# Volume per atom, Debye temperature and bulk modulus calculated for crystals that contain tellurium

Using UPET with PET-MAD-S 1.6, we calculated the volume per atom, Debye temperature and bulk modulus of 13 crystals that contain tellurium. The table summarizes the values. The mean atomic mass in the table is not a result of the calculations. It follows directly from the formula.

| crystal | volume per atom (Å³) | elastic Debye temperature (K) | bulk modulus (GPa) | mean atomic mass (u) |
|---|---|---|---|---|
| Zn6TeSe3S2 (Pm) | 22.552 | 287.3 | 62.01 | 68.41 |
| Sc6VTe2 (P-62m) | 22.623 | 311.9 | 59.06 | 63.99 |
| GaCuTe2 (P4/mmm) | 22.769 | 233.6 | 60.92 | 97.12 |
| Zn3TeSeS (P3m1) | 23.501 | 277.8 | 58.87 | 72.46 |
| ZnGeTe2 (R-3m) | 24.969 | 247.4 | 52.63 | 98.30 |
| ZnTe (P6_422) | 25.958 | 248.6 | 53.62 | 96.49 |
| ZnHgTeS (R3m) | 27.189 | 191.1 | 50.35 | 106.41 |
| Cu4GeSnTe6 (Cm) | 27.803 | 204.7 | 51.37 | 100.93 |
| TiCu2HgTe4 (I-42m) | 29.031 | 154.7 | 51.73 | 110.74 |
| Cd4TeSe2S (Pm) | 29.418 | 172.3 | 46.81 | 95.91 |
| ScCuTe2 (I-42d) | 30.340 | 130.7 | 47.81 | 90.93 |
| CdTe (P6_422) | 31.372 | 170.9 | 43.17 | 120.00 |
| Mg4HgTe5 (R3m) | 34.109 | 164.5 | 35.84 | 93.58 |

In most cases, a higher bulk modulus goes together with a smaller volume per atom. One exception: TiCu2HgTe4 has a higher bulk modulus than ZnHgTeS (51.73 GPa against 50.35 GPa), while the volume per atom of TiCu2HgTe4 is larger (29.031 Å³ against 27.189 Å³). The highest bulk modulus in the table belongs to Zn6TeSe3S2 (62.01 GPa), and the lowest belongs to Mg4HgTe5 (35.84 GPa). The 3 crystals that contain mercury have a mean bulk modulus of 45.97 GPa. For the others, the mean is 53.63 GPa.